Table of defect formation energy, outward shift of the neighbours and maximum gap near the Fermi level for point defects in crystals that contain magnesium

The calculations used PBEsol as implemented in the unnamed plane-wave code. They were carried out for 10 point defects in crystals that contain magnesium. The table gives the resulting defect formation energy, outward shift of the neighbours and maximum gap near the Fermi level.

| crystal | crystal structure | defect | defect formation energy (eV) | mean outward shift of neighbours (Å) | max. gap near the Fermi level (eV) |
|---|---|---|---|---|---|
| Mg2Al3GaO8 | R-3m | Al-on-Mg antisite, cell of 28 atoms | 2.206 | -0.1 | 3.94 |
| Mg2HfSiO6 | R3 | O vacancy (1-fold site), cell of 39 atoms | 6.449 | 0.0 | 2.51 |
| MgZn7O8 | Amm2 | Mg-on-Zn antisite (site 3 of 4), cell of 32 atoms | -2.368 | 0.0 | 1.00 |
| MgZn2O3 | P6_3mc | Zn-on-Mg antisite, cell of 48 atoms | 2.359 | 0.0 | 1.25 |
| Mg3Zn2O5 | I4/mmm | Zn-on-Mg antisite (site 2 of 2), cell of 50 atoms | 2.760 | 0.0 | 2.08 |
| Mg3Cd3Te2S4 | Pm | Cd-on-Mg antisite (site 1 of 3), cell of 48 atoms | 1.336 | 0.1 | 0.91 |
| MgNiO3 | R-3 | O vacancy, cell of 39 atoms | 2.517 | 0.1 | 0.28 |
| MgSiO3 | R3c | Si vacancy, cell of 39 atoms | 13.558 | 0.2 | 5.40 |
| MgZnO2 | Cmmm | Zn vacancy, cell of 31 atoms | 6.017 | 0.3 | 2.09 |
| Mg2SiO4 | spinel | Mg-on-Si antisite, cell of 56 atoms | 6.758 | 0.3 | 4.88 |

Sorted by maximum gap near the Fermi level, the table starts with the O vacancy in MgNiO3 at 0.28 eV. It ends with the Si vacancy in MgSiO3 at 5.40 eV. The maximum gap near the Fermi level and the defect formation energy tend to rise together. This holds for most, though not necessarily all, entries. The Al-on-Mg antisite in Mg2Al3GaO8 does not fit this pattern when set beside the Zn-on-Mg antisite in Mg3Zn2O5. Its maximum gap near the Fermi level is larger, 3.94 eV against 2.08 eV. Its defect formation energy is lower, 2.206 eV against 2.760 eV. Taken together, the 3 crystals that contain silicon average 4.26 eV in maximum gap near the Fermi level. The remaining crystals average 1.65 eV.

The defects are neutral. Their energies refer to atoms exchanged with the pure elements.